## Maximum atomic spin moment, work function and surface energy across films with (11-20) faces

What follows is a table of 9 films with (11-20) faces, each given with its maximum atomic spin moment, work function and surface energy. None of these figures was measured: they come from calculations with PBE, carried out in VASP.

| crystal | crystal structure | film | max. spin moment of an atom (μB) | work function (eV) | surface energy (J/m²) |
|---|---|---|---|---|---|
| MnCuSe2(11-20) | R-3m | 3.7 Å | 3.7 | 5.26 | 0.206 |
| CrSb(11-20) | NiAs type | 4.0 Å | 3.2 | 5.08 | 0.738 |
| FeCoNi(11-20) | P3m1 | 10.0 Å | 2.8 | 4.80 | 2.120 |
| CoCu(11-20) | R-3m | 5.0 Å | 1.9 | 4.40 | 1.933 |
| FeNi(11-20) | R-3m | 8.8 Å | 3.0 | 4.29 | 2.189 |
| CrTe(11-20) | NiAs type | 8.3 Å | 3.7 | 4.29 | 0.451 |
| CoAg(11-20) | R-3m | 9.5 Å | 1.9 | 4.21 | 1.009 |
| AlCo(11-20) | R-3m | 6.8 Å | 1.1 | 4.12 | 1.849 |
| TiWCN(11-20) | P3m1 | 4.4 Å | 0.0 | 4.04 | 2.999 |

The spread in work function is bounded by TiWCN(11-20), at 4.04 eV, and MnCuSe2(11-20), at 5.26 eV. Broadly speaking, maximum atomic spin moment and work function increase together in this table. The trend fails for CrTe(11-20) against FeCoNi(11-20): CrTe(11-20) leads in maximum atomic spin moment (3.7 μB against 2.8 μB), but its work function is smaller (4.29 eV against 4.80 eV).